Computed density, formation energy and effective hole mass for a set of crystals of four elements

This table contains calculated density, formation energy and effective hole mass for 9 crystals of four elements. Method: PBE. Code: VASP 6.6.1.

```
crystal      structure  density (g/cm³)  formation energy (eV/atom)  hole mass (mₑ)
CsAu3SbCl         P3m1              6.8                      -0.365           0.326
Al3Ga4As4P3        R3m              4.0                      -0.440           0.177
Cs2AgSbI6        Fm-3m              4.7                      -0.946           0.331
Na3SrYSe4        P-43m              3.2                      -1.267           1.241
Si2GePbO8         P3m1              3.0                      -1.795           2.717
Al4Bi3AsO12        R3m              7.2                      -2.055           1.512
NbAlSn2O6       P4/mmm              6.1                      -2.074           0.360
Lu2Si3N4O3     P-42_1m              6.4                      -2.081           1.553
NaLi3Nb4O12         R3              4.2                      -2.580           2.391
```

A higher formation energy mostly goes with a smaller effective hole mass in these crystals. The trend does not hold for Si2GePbO8 relative to NbAlSn2O6: formation energy -1.795 eV/atom against -2.074 eV/atom, effective hole mass 2.717 mₑ against 0.360 mₑ. The crystal with the higher formation energy thus has the larger effective hole mass.

Whether each of these crystals can actually be made is not determined by such calculations, and some are known only on paper.